## Crystals of space group P-6m2 that contain iodine: densities of states near the Fermi level

Listed here are 11 crystals of space group P-6m2 that contain iodine with their densities of states near the Fermi level. The values come from calculations with PBE, run in CP2K. The crystal structures had been relaxed with rev-vdW-DF2 before these calculations. Mean atomic masses in the table come directly from the formulas, not from the calculations.

| crystal | DOS within 0.2 eV of the Fermi level (states/eV per atom) | mean atomic mass (u) |
|---|---|---|
| NbIN | 0.68 | 78 |
| ScInPI | 0.32 | 79 |
| NbPI | 0.96 | 84 |
| ScInAsI | 0.37 | 90 |
| TiWP2I2 | 1.36 | 91 |
| CrWP2I2 | 0.67 | 92 |
| RuWP2I2 | 0.82 | 100 |
| ScInSbI | 0.86 | 102 |
| TaWP2I2 | 0.84 | 113 |
| NbSbI | 0.62 | 114 |
| ScInBiI | 0.60 | 124 |

TiWP2I2 shows the highest density of states near the Fermi level in the table (1.36 states/eV per atom), while ScInPI shows the lowest (0.32 states/eV per atom). The density of states near the Fermi level gives little guide to the mean atomic mass here.

Among the 4 crystals that contain indium, the density of states near the Fermi level averages 0.54 states/eV per atom. The remaining crystals average 0.85 states/eV per atom. Down one group of the periodic table, with only one element changed, the density of states near the Fermi level does not change in one direction: ScInPI 0.32 states/eV per atom, ScInAsI 0.37 states/eV per atom, ScInSbI 0.86 states/eV per atom, ScInBiI 0.60 states/eV per atom.